**Crystals that contain selenium: volume per atom and minimum direct gap**

This table gives volume per atom and minimum direct gap for 13 crystals that contain selenium, all values calculated with vdW-DF-cx in SIESTA.

| crystal | structure | volume per atom (Å³) | minimum direct gap (eV) |
|---|---|---|---|
| Cs5NaSe3 | P-62m | 41.775 | 1.300 |
| K2Se | antifluorite | 37.655 | 2.396 |
| Mg2TeSe | I-42d | 30.323 | 2.510 |
| BiSeCl | P6_3mc | 29.420 | 1.249 |
| MgIn2Se4 | R-3m | 27.725 | 0.276 |
| Ga2TeSe | P-3m1 | 27.612 | 0.394 |
| Sn4Se3S | Pm | 26.281 | 0.647 |
| Mg5Zn3Se7S | R3m | 25.274 | 1.704 |
| HfSe2 | R-3m | 25.038 | 1.366 |
| HfSe2 | CdI2 type | 24.300 | 1.346 |
| Zn6Se5S | P3m1 | 22.830 | 1.413 |
| TiZnCu2Se4 | I-42m | 22.373 | 0.601 |
| CuBSe2 | I-42d | 17.361 | 1.704 |

Volume per atom and minimum direct gap are not clearly related in these crystals. Mg2TeSe has the largest minimum direct gap in the table, at 2.510 eV, and MgIn2Se4 the smallest, at 0.276 eV.